# Crystals of space group I4/mmm that contain nitrogen: mean nearest-neighbour distance and elastic constant C12

Each row gives one of 11 crystals of space group I4/mmm that contain nitrogen, with the mean nearest-neighbour distance and elastic constant C12 calculated with PBEsol in the unnamed plane-wave code.

```
crystal    mean nearest-neighbour distance (Å)  C12 (GPa)
Ti2MoN3                                 2.0973      306.8
Ti2NbCN2                                2.1123      230.4
Ti3C2N                                  2.1208      166.4
Hf3C2N                                  2.2780      156.0
Zr3C2N                                  2.3075      153.5
Ga3InN4                                 2.1074      148.3
Ti4CN3                                  2.0980      139.2
ZrHf2TiN4                               2.2061      116.6
YSc2InN4                                2.3010      100.7
YSc4N5                                  2.2089       93.6
YAl4N5                                  1.9768       48.7
```

The mean nearest-neighbour distance ranges from 1.9768 Å for YAl4N5 to 2.3075 Å for Zr3C2N. In this table, the mean nearest-neighbour distance and the elastic constant C12 show no clear relation. With almost equal mean nearest-neighbour distance, 2.0973 Å for Ti2MoN3 and 2.1074 Å for Ga3InN4, the two differ clearly in elastic constant C12: 306.8 GPa against 148.3 GPa.